Crystals that contain oxygen and their effective electron mass and formation energy

We calculate the effective electron mass and formation energy of 11 crystals that contain oxygen with PBE+D3(BJ) in CP2K, and the following table reports the results. The column of mean atomic masses follows from the formulas and owes nothing to the calculations.

```
crystal	electron mass (mₑ)	mean atomic mass (u)	formation energy (eV/atom)
HgSO4 (F-43m)	0.4	49.4	-0.7166
AgBiH4O4 (P2/m)	0.5	38.5	-0.8185
Na2LiN3O6 (Imm2)	4.5	15.9	-0.9108
CdSnO2 (P4mm)	0.4	65.8	-0.9614
MgZnCd2Sn4O12 (R3)	0.2	49.1	-1.5266
MgZn3CdO5 (Cm)	0.1	41.3	-1.5413
LiAlH2CO5 (Imma)	2.0	12.8	-1.8580
SnSiO4 (C2)	0.6	35.1	-1.8994
Si2GeSnO8 (P1)	0.7	31.3	-2.0056
Na2La2SeO3 (Imm2)	0.4	56.3	-2.3369
SiO2 (rutile)	0.5	20.0	-2.6550
```

On the whole, the mean atomic mass falls as the effective electron mass rises, although the trend admits exceptions. CdSnO2 and MgZn3CdO5 depart from the trend. With an effective electron mass of 0.4 mₑ, CdSnO2 exceeds MgZn3CdO5 (0.1 mₑ), yet the mean atomic mass of CdSnO2, 65.8 u, is higher than that of MgZn3CdO5, 41.3 u. Among these crystals, Na2LiN3O6 has the largest effective electron mass, 4.5 mₑ, and MgZn3CdO5 the smallest, 0.1 mₑ.